## Results for fluorine vacancies: calculated outward shift of the neighbours and maximum shift of a host atom

The table below lists the outward shift of the neighbours and maximum shift of a host atom of 10 fluorine vacancies, calculated with SevenNet-0 in SevenNet.

```
crystal	crystal structure	defect	mean outward shift of neighbours (Å)	max. shift of a host atom (Å)
MnF2	P4_2/mnm	F vacancy, cell of 23 atoms	0.185	0.3
MgMn3F8	Immm	F vacancy (site 3 of 3), cell of 23 atoms	0.170	0.3
CsCdF3	cubic perovskite	F vacancy, cell of 34 atoms	0.147	0.2
Na2LiF3	P-3m1	F vacancy (next to 3 Li and 3 Na), cell of 23 atoms	0.134	0.2
Mn3NiF8	P2/m	F vacancy (site 3 of 4), cell of 23 atoms	0.111	0.1
BaF2	fluorite	F vacancy, cell of 23 atoms	0.086	0.1
Y3Si2F	P-4m2	F vacancy, cell of 23 atoms	0.064	0.2
CoF2	P4_2/mnm	F vacancy, −1.6% biaxial strain in the (001) plane, cell of 23 atoms	0.052	0.1
AgHF2	R-3m	F vacancy, cell of 51 atoms	0.025	0.4
BaCuF4	Cmc2_1	F vacancy (site 3 of 4), cell of 23 atoms	-0.108	0.5
```

Within this set, the outward shift of the neighbours offers no reliable guide to the maximum shift of a host atom. Among the crystals in the table, the F vacancy in MnF2 has the largest outward shift of the neighbours, at 0.185 Å, and the F vacancy in BaCuF4 has the smallest outward shift of the neighbours, at -0.108 Å.